## Computed longitudinal speed of sound, lattice parameter a, transverse speed of sound and elastic constant C12 in crystals with the spinel structure

Here are the longitudinal speed of sound, lattice parameter a, transverse speed of sound and elastic constant C12 I got for 12 crystals with the spinel structure. All values were calculated in VASP with r2SCAN.

```
crystal,longitudinal speed of sound (km/s),a (Å),transverse speed of sound (km/s),C12 (GPa)
In2CdSe4,3.8,11.45,1.790,55.27
HgAl2Se4,4.3,10.89,2.171,62.45
MgAl2O4,9.9,8.08,5.509,161.71
Y2CdSe4,4.1,11.73,1.990,49.36
Ge2SiN4,9.8,8.06,6.056,177.06
Hf2SiN4,7.2,8.62,4.213,151.54
Cr2CdSe4,4.4,10.81,2.231,61.31
Zr2SiN4,9.0,8.71,5.168,145.71
SiSn2N4,8.1,8.61,4.876,143.65
Mg2SiO4,10.2,8.05,6.063,117.65
MgGa2O4,7.6,8.35,4.085,150.95
Al2CdSe4,4.7,10.86,2.412,62.60
```

There was a general tendency for a higher elastic constant C12 to go with a smaller lattice parameter a. Hf2SiN4 and Mg2SiO4 did not fit this. The elastic constant C12 of Hf2SiN4 was higher (151.54 GPa against 117.65 GPa), but its lattice parameter a was larger, 8.62 Å against 8.05 Å. For the 5 crystals that contain selenium, the elastic constant C12 averaged 58.20 GPa, compared with 149.75 GPa for the remaining ones.